Table of mean nearest-neighbour distance, work function and density of states near the Fermi level for films with (001) faces

Each of the 7 films with (001) faces in the table was calculated with PBEsol in the unnamed plane-wave code, and the columns give the resulting mean nearest-neighbour distance, work function and density of states near the Fermi level.

| crystal | crystal structure | film | mean nearest-neighbour distance (Å) | work function (eV) | DOS within 0.2 eV of the Fermi level (states/eV per atom) |
|---|---|---|---|---|---|
| CoNi2O3(001) | Immm | 4.5 Å | 1.93 | 4.83 | 1.036 |
| Nb4O5(001) | P4_2/nmc | 9.6 Å | 2.05 | 4.10 | 0.361 |
| NiPdSiGe(001) | P2_1 | 11.1 Å | 2.37 | 4.61 | 0.516 |
| V3Cu2(001) | I4/mmm | 13.7 Å | 2.52 | 4.65 | 0.924 |
| TiSe(001) | Pnma | 6.2 Å | 2.52 | 3.99 | 0.963 |
| LuS(001) | – | 11 Å, Lu at the surface | 2.62 | 2.56 | 0.491 |
| Mg2Hg3Pb(001) | – | 14 Å, Pb at the surface | 2.98 | 3.69 | 0.342 |

Where the mean nearest-neighbour distance is larger, the work function is usually smaller. The tendency does not hold for V3Cu2(001) and Nb4O5(001). With 2.52 Å against 2.05 Å, V3Cu2(001) leads in mean nearest-neighbour distance, while its work function of 4.65 eV is larger than the 4.10 eV of Nb4O5(001). The mean nearest-neighbour distance ranges from 1.93 Å for CoNi2O3(001) to 2.98 Å for Mg2Hg3Pb(001).